**Summary of minimum direct gaps for crystals that contain sulfur**

For 11 crystals that contain sulfur, the minimum direct gaps were calculated with evGW0@r2SCAN, using VASP 6.6.1, and are summarised in the table. Prior to these calculations, the structures had been relaxed with PBEsol. The mean atomic mass is not a result of the calculations but follows from the formula.

\begin{tabular}{lrrr}
\hline
crystal & structure & minimum direct gap (eV) & mean atomic mass (u) \\
\hline
LiHS & Pmc2\_1 & 6.329 & 13.34 \\
NaHS & Pmc2\_1 & 6.080 & 18.69 \\
KHS & Pmc2\_1 & 6.144 & 24.06 \\
Ca2Ti2S3O3 & Fmm2 & 2.170 & 32.01 \\
Ca2MgS3 & Immm & 5.388 & 33.44 \\
K2S3 & Cmc2\_1 & 3.510 & 34.88 \\
AgHS & Pmc2\_1 & 2.438 & 46.98 \\
Zn3SeS2 & P6\_3mc & 3.227 & 56.54 \\
Ca2Hf2S3O3 & Fmm2 & 3.356 & 58.13 \\
Zn4Te2SeS & Cm & 2.199 & 78.47 \\
Cd4Te2SeS & Cm & 1.442 & 101.98 \\
\hline
\end{tabular}

Of the crystals listed, LiHS has the largest minimum direct gap, at 6.329 eV, and Cd4Te2SeS the smallest, at 1.442 eV. On the whole, the mean atomic mass is lower where the minimum direct gap is larger, although the tendency is not strict. One departure from this is found for Ca2Hf2S3O3 compared with Ca2Ti2S3O3. The minimum direct gap is larger for Ca2Hf2S3O3 (3.356 eV against 2.170 eV), but the mean atomic mass is higher (58.13 u against 32.01 u). Averaged over the 4 crystals that contain hydrogen, the minimum direct gap is 5.248 eV. For the remaining crystals the average is 3.042 eV. Although the minimum direct gap is almost equal for Ca2Ti2S3O3 and Zn4Te2SeS (2.170 eV against 2.199 eV), the mean atomic mass differs clearly, at 32.01 u and 78.47 u. With one element moved down its group and the rest kept, the minimum direct gap varies without a consistent direction (LiHS 6.329 eV, NaHS 6.080 eV, KHS 6.144 eV). Whether each of these crystals can actually be made is not established by such calculations, and some exist only on paper.